# The minimum direct gaps of crystals of space group P3m1

This table brings together 13 crystals of space group P3m1 and their minimum direct gaps. The numbers come from PBEsol calculations run in Quantum ESPRESSO 7.5. We did not calculate the mean atomic mass. It is simply worked out from the chemical formula.

```
crystal      mean atomic mass (u)  minimum direct gap (eV)
NaBiTeSe                   109.64                     0.79
YGa7P8                      51.55                     1.09
AlIn2BN4                    40.43                     0.58
Al2InBN4                    29.45                     1.17
Sc3AlIn2N6                  39.63                     1.21
Li3Ag3BrCl5                 50.13                     1.41
Al2InAs3                    65.59                     0.77
Sc3In4BN8                   44.81                     0.44
La2YScO6                    50.77                     3.70
ZrHfSnPb3O9                 76.93                     2.99
Sc3GaIn2N6                  43.19                     1.11
Pb2TeSe                    155.24                     0.84
YSc3In4N8                   49.69                     1.01
```

We looked for a connection between the mean atomic mass and the minimum direct gap in these data, but there is no clear one. Looking down the minimum direct gap column, the largest value belongs to La2YScO6 (3.70 eV) and the smallest to Sc3In4BN8 (0.44 eV).